For 7 crystals of three elements, density, formation energy and mean nearest-neighbour distance were calculated with MS-PBEl, using VASP 6.6.1. The results are collected below.

```
crystal   structure  density (g/cm³)  formation energy (eV/atom)  mean nearest-neighbour distance (Å)
Nb2NiSi2       Immm            7.070                      -0.703                               2.4167
TiSiO4        I-4m2            3.776                      -2.744                               1.8068
Ta2WB6         R-3m           12.469                      -0.412                               1.9557
MgCdS2       P4/mmm            4.282                      -0.936                               2.6900
CeSnO4       P4/nmm            7.240                      -2.315                               2.2741
VMo2N3          R32            8.198                      -0.504                               2.1283
Ti2VSi2      P4/mbm            4.619                      -0.679                               2.4588
```

- A higher formation energy tends to come with a higher density.
- Ti2VSi2 and CeSnO4 go against this. Ti2VSi2 has the higher formation energy (-0.679 eV/atom against -2.315 eV/atom), yet its density, 4.619 g/cm³, is lower than that of CeSnO4, 7.240 g/cm³.
- Ta2WB6 has the highest formation energy in the table (-0.412 eV/atom), and TiSiO4 has the lowest formation energy (-2.744 eV/atom).